What follows is a table of 14 crystals that contain magnesium. The effective electron mass and band gap in it were calculated at the PBE level with VASP 6.6.1.

```
crystal	electron mass (mₑ)	band gap (eV)
Mg2Hg2TeSe3 (Cm)	0.072	0.30
Mg2Cd3HgTe6 (Cm)	0.080	0.78
MgCd2Te2S (Imm2)	0.107	0.87
Mg4ZnSe5 (C2/m)	0.285	1.01
MgZn3O4 (R3m)	0.188	1.03
Mg2HgTe3 (Imm2)	0.119	1.11
Mg4TeSe3 (R3m)	0.190	1.52
Mg2TaAlO6 (P4/mmm)	0.332	1.70
Mg6ZnCd3O10 (Pm)	0.257	1.75
Mg4CdSe4S (Imm2)	0.193	2.16
Mg2SiSnN4 (P2_1)	0.274	2.17
MgCdMo2O8 (P2)	1.649	2.39
MgZnSiSnO6 (R3)	0.287	2.66
Mg5ZnO6 (P31m)	0.328	2.93
```

On the whole, effective electron mass and band gap rise together here. Where the effective electron mass is larger, the band gap is usually larger as well. Mg4ZnSe5 and Mg4TeSe3 go against the trend. The effective electron mass is larger for Mg4ZnSe5 (0.285 mₑ versus 0.190 mₑ), but the band gap of Mg4ZnSe5 (1.01 eV) is smaller than that of Mg4TeSe3 (1.52 eV).

The largest effective electron mass in the table belongs to MgCdMo2O8 (1.649 mₑ). The smallest belongs to Mg2Hg2TeSe3 (0.072 mₑ). The effective electron mass hardly separates Mg4ZnSe5 (0.285 mₑ) from MgZnSiSnO6 (0.287 mₑ), but the band gap does: 1.01 eV for the first and 2.66 eV for the second.